The table below summarises the minimum optical phonon frequency, electronic permittivity and lattice parameter a of 13 crystals of space group I-42m. All values were obtained from PBE calculations performed in VASP 6.6.1.

| crystal | min. optical phonon at Γ (cm⁻¹) | electronic relative permittivity | a (Å) |
|---|---|---|---|
| Cs3NbO8 | 32.9 | 2.8 | 7.516 |
| Rb3NbO8 | 32.4 | 2.7 | 7.182 |
| KNa2PS4 | 67.7 | 3.5 | 7.081 |
| KLi2PS4 | 83.0 | 4.0 | 6.509 |
| Na3NbO8 | -48.8 | 2.8 | 6.229 |
| BaSrZr2O6 | -52.2 | 4.8 | 5.896 |
| BaSrHf2O6 | 16.5 | 4.5 | 5.862 |
| Mg2ZnCdS4 | 76.3 | 4.9 | 5.712 |
| KLaTi2O6 | -120.4 | 6.7 | 5.532 |
| Zr3TiO8 | 95.3 | 5.7 | 5.073 |
| Zr2HfTiO8 | 98.6 | 5.6 | 5.062 |
| Hf3TiO8 | 52.3 | 5.4 | 5.034 |
| TiSn3O8 | -99.2 | 5.8 | 5.024 |

The electronic permittivity is highest for KLaTi2O6, at 6.7, and lowest for Rb3NbO8, at 2.7. In broad terms, the lattice parameter a tends to be smaller where the electronic permittivity is higher. Comparing KLaTi2O6 with Hf3TiO8 illustrates a departure from the trend. With an electronic permittivity of 6.7 against 5.4, KLaTi2O6 might be expected to follow the pattern, yet its lattice parameter a of 5.532 Å is larger than the 5.034 Å found for Hf3TiO8. Among the 3 crystals that contain niobium, the mean electronic permittivity is 2.8. The remaining crystals have a mean of 5.1.

Negative entries in the phonon frequency table denote imaginary frequencies, indicating that the structure is not stable in this form.